We ran PBEsol calculations in GPAW for 10 magnesium-doped crystals. The table shows the resulting maximum gap near the Fermi level, distance to the site's neighbours and substitution energy.

\begin{tabular}{lrrrrr}
\hline
crystal & crystal structure & defect & max. gap near the Fermi level (eV) & mean distance to neighbours (Å) & substitution energy (eV) \\
\hline
LiZnP & half-Heusler & Mg-doped, cell of 48 atoms & 1.15 & 2.499 & 1.719 \\
GeBiSbSe4 & – & Mg-doped, sheet, cell of 28 atoms & 0.39 & 2.775 & -2.000 \\
Cu2O & Pn-3m & Mg-doped, cell of 24 atoms & 0.52 & 1.914 & -1.542 \\
BiSbSe3 & – & Mg-doped, sheet, cell of 20 atoms & 0.64 & 2.778 & -1.053 \\
GaAlAs2 & R3m & Mg-doped, cell of 28 atoms & 0.72 & 2.558 & 0.821 \\
Cu2ZnSnS4 & I-4 & Mg-doped, cell of 32 atoms & 0.33 & 2.427 & -1.092 \\
CaLiP & P-62m & Mg-doped, cell of 27 atoms & 1.36 & 3.000 & 1.247 \\
AlP & wurtzite & Mg-doped, cell of 36 atoms & 1.82 & 2.488 & 1.225 \\
Al6As5P & Pm & Mg-doped, cell of 24 atoms & 1.19 & 2.536 & 0.903 \\
Bi3SbTe6 & – & Mg-doped, sheet, cell of 20 atoms & 0.90 & 2.991 & -0.483 \\
\hline
\end{tabular}

Knowing the distance to the site's neighbours tells little about the maximum gap near the Fermi level here. Averaged over the 3 crystals that contain antimony, the distance to the site's neighbours is 2.848 Å. For the rest it is 2.489 Å. The largest distance to the site's neighbours in the table belongs to Mg-doped CaLiP, at 3.000 Å. The smallest belongs to Mg-doped Cu2O, at 1.914 Å. Compare Mg-doped LiZnP and Mg-doped AlP. The distance to the site's neighbours is almost equal (2.499 Å and 2.488 Å). The maximum gap near the Fermi level is clearly different (1.15 eV and 1.82 eV).

The defects are neutral. Their energies are for atoms exchanged with the pure elements.